This report covers 15 crystals of space group Amm2. Their density, volume per atom and formation energy were obtained from r2SCAN calculations carried out in VASP and are given in the following table. Unlike the other columns, the mean atomic mass was not calculated but derived from the formula.

```
crystal,mean atomic mass (u),density (g/cm³),volume per atom (Å³),formation energy (eV/atom)
Ta3CoPd2Ge3,114.7,12.58,15.14,-0.319
Pd4Pt2Si3,100.0,11.57,14.36,-0.721
TaWMoP3,92.3,10.28,14.90,-0.699
Pd5PtSi3,90.2,10.49,14.27,-0.706
TaCr2WP4,74.1,8.98,13.70,-0.486
BaSn2PbO6,67.8,8.06,13.97,-2.047
ZrTi2WN2,66.5,8.42,13.11,-1.112
Al8Sb6AsP,65.8,3.99,27.37,-0.332
Ga3InAsN3,55.1,6.12,14.95,-0.303
W3MoO12,52.5,6.21,14.04,-2.246
HfTi3Si8,45.6,5.14,14.72,-0.539
RbNbO3,45.3,5.46,13.77,-2.752
ZrHfTi2O8,41.1,6.51,10.49,-3.486
Ti3Al8Mo,38.0,4.07,15.47,-0.412
SrCaTi2O6,31.9,4.50,11.79,-3.463
```

- A higher mean atomic mass is, for the most part, accompanied by a higher density.
- This does not hold for Al8Sb6AsP and ZrHfTi2O8. The mean atomic mass is 65.8 u for Al8Sb6AsP and 41.1 u for ZrHfTi2O8, while the density is 3.99 g/cm³ and 6.51 g/cm³, so the density of Al8Sb6AsP is lower.
- The atoms of Al8Sb6AsP are heavier than those of ZrHfTi2O8. They also occupy more space (27.37 Å³ against 10.49 Å³ per atom), and this accounts for the lower density of Al8Sb6AsP.
- Taking separately the 3 crystals that contain palladium, one obtains a mean density of 11.55 g/cm³. The other crystals give a mean of 6.48 g/cm³.